**Calculated minimum direct gap, ionisation energy and electron affinity, sheets that contain silicon**

Below are minimum direct gap, ionisation energy and electron affinity for 9 sheets that contain silicon. All numbers come from our own PBE+D3(BJ) calculations in GPAW 26.7.0.

| crystal | form | minimum direct gap (eV) | ionisation energy (eV) | electron affinity (eV) |
|---|---|---|---|---|
| Hg2SiO4 | 2 layers | 2.990 | 6.70 | 4.0 |
| Si2CO2 | single layer | 2.727 | 7.20 | 4.5 |
| V2MoSiO10 | single layer | 1.922 | 8.30 | 6.4 |
| Hg6Si2O7 | 2 layers | 1.921 | 5.79 | 3.9 |
| SiGe5P6 | single layer | 1.814 | 5.66 | 4.0 |
| SiGe2P3 | single layer | 1.784 | 5.67 | 3.9 |
| SiSn3S8 | 2 layers | 1.218 | 6.55 | 5.3 |
| SiGeP2 | 2 layers | 1.012 | 5.05 | 4.1 |
| SiP2 | 3 layers | 0.843 | 5.12 | 4.3 |

The minimum direct gap is largest for Hg2SiO4 (2.990 eV) and smallest for SiP2 (0.843 eV). We see a general tendency for a larger minimum direct gap to go with a higher ionisation energy. Compare Hg2SiO4 with V2MoSiO10: the minimum direct gap of Hg2SiO4 is larger (2.990 eV against 1.922 eV), and still its ionisation energy is lower, at 6.70 eV against 8.30 eV. For the 4 entries that contain oxygen, the mean minimum direct gap comes to 2.390 eV. The other entries give 1.334 eV. The minimum direct gap hardly separates V2MoSiO10 (1.922 eV) from Hg6Si2O7 (1.921 eV). The ionisation energy does, with 8.30 eV against 5.79 eV.